## Table of computed maximum atomic spin moment and maximum gap near the Fermi level for point defects in crystals that contain oxygen

Calculations with r2SCAN in the unnamed code provided the maximum atomic spin moment and maximum gap near the Fermi level of the 13 point defects in crystals that contain oxygen collected in the following table.

| crystal | crystal structure | defect | max. spin moment of an atom (μB) | max. gap near the Fermi level (eV) |
|---|---|---|---|---|
| Cu2GeO4 | I4_1/amd | Si-doped, cell of 28 atoms | 0.69 | 0.95 |
| LaAlO3 | R-3c | 7.14% Ni | 0.97 | 1.94 |
| NaReO4 | I4_1/a | 6.25% N | 0.52 | 2.18 |
| Y2O3 | P-3m1 | Ba-doped, cell of 45 atoms | 0.14 | 4.63 |
| CaVO2 | C2/m | Nb-doped, cell of 32 atoms | 2.31 | 0.49 |
| CdSiSnO5 | C2/c | Al-doped, cell of 32 atoms | 0.24 | 2.83 |
| YTaO4 | C2/c | 25% Mo | 0.55 | 2.39 |
| Sr4TaAlO8 | C2/m | 6.25% N | 0.62 | 2.08 |
| MgGeO3 | R-3 | Cu-doped, cell of 40 atoms | 0.68 | 2.71 |
| Mg5ZnO6 | Cm | Mg vacancy (site 5 of 5), cell of 35 atoms | 0.18 | 3.31 |
| Li2O | antifluorite | P-doped, cell of 48 atoms | 0.40 | 3.69 |
| SiO2 | P3_221 | Al-doped, cell of 54 atoms | 0.18 | 6.27 |
| ScAl2InO6 | R3 | Al vacancy (site 2 of 2), cell of 39 atoms | 0.51 | 3.47 |

The maximum gap near the Fermi level ranges from 0.49 eV for Nb-doped CaVO2 to 6.27 eV for Al-doped SiO2. Crystals with a larger maximum gap near the Fermi level generally have a smaller maximum atomic spin moment, although the relation is not strict. Cu-doped MgGeO3 and NaReO4 with 6.25% N do not follow the tendency. The maximum gap near the Fermi level is 2.71 eV for Cu-doped MgGeO3 and 2.18 eV for NaReO4 with 6.25% N, so larger for Cu-doped MgGeO3, while the maximum atomic spin moment of Cu-doped MgGeO3 (0.68 μB) is larger than that of NaReO4 with 6.25% N (0.52 μB). A further exception is found for P-doped Li2O and the Mg vacancy in Mg5ZnO6: P-doped Li2O has the larger maximum gap near the Fermi level of the two (3.69 eV against 3.31 eV), yet its maximum atomic spin moment of 0.40 μB is larger than that of the Mg vacancy in Mg5ZnO6 (0.18 μB).